### Calculated maximum shift of a host atom and defect formation energy for point defects in crystals that contain silicon

For 16 point defects in crystals that contain silicon, the maximum shift of a host atom and defect formation energy were calculated with SevenNet-l3i5 using SevenNet 0.13.0. The results are collected in the following table.

| crystal | crystal structure | defect | max. shift of a host atom (Å) | defect formation energy (eV) |
|---|---|---|---|---|
| Si3Ge2C | P3m1 | C vacancy (4-fold site), cell of 35 atoms | 1.83 | -2.3 |
| CoNi3Si8 | Pm-3m | Co-on-Ni antisite, cell of 24 atoms | 0.03 | -0.6 |
| HfTiSi4 | Amm2 | Ti-on-Si antisite (site 3 of 4), cell of 30 atoms | 0.17 | 0.4 |
| SiGe2Pb | Pmn2_1 | Ge vacancy (next to 1 Pb and 3 Si), cell of 31 atoms | 2.01 | 0.9 |
| NbSiC2 | R3m | Cu interstitial, cell of 29 atoms | 0.61 | 1.4 |
| TiSi2 | Fddd | Si-on-Ti antisite, −3% biaxial strain in the (010) plane, cell of 36 atoms | 0.09 | 1.4 |
| BaEuSi4 | P-3m1 | Ba vacancy, cell of 23 atoms | 0.03 | 1.5 |
| HfTiSi2O8 | Cmmm | O interstitial, cell of 25 atoms | 0.71 | 1.6 |
| Si3Ge5 | Cm | Ge vacancy (site 10 of 10), cell of 31 atoms | 0.37 | 1.7 |
| SiGe7 | R3m | Ge vacancy (site 3 of 3), +1.6% biaxial strain in the (111) plane, cell of 31 atoms | 0.40 | 1.9 |
| Si3Ge | C2 | Si vacancy (next to 4 Si), cell of 23 atoms | 0.38 | 2.2 |
| Si5Ge3 | P3m1 | Ge vacancy (site 3 of 3), cell of 31 atoms | 0.37 | 2.5 |
| Si4SnC5 | Cm | C vacancy (site 4 of 5), cell of 29 atoms | 0.05 | 3.0 |
| W2MoSi6 | C222 | Si-on-W antisite, cell of 36 atoms | 0.19 | 3.2 |
| HfSiC2 | P3m1 | C-on-Si antisite (site 2 of 3), cell of 36 atoms | 0.37 | 4.8 |
| SiO2 | C2 | O vacancy (site 2 of 8), cell of 23 atoms | 0.35 | 5.7 |

The defect formation energy and the maximum shift of a host atom do not appear to be related in any systematic way for these crystals. The defects are neutral, and their energies are for atoms exchanged with the pure elements.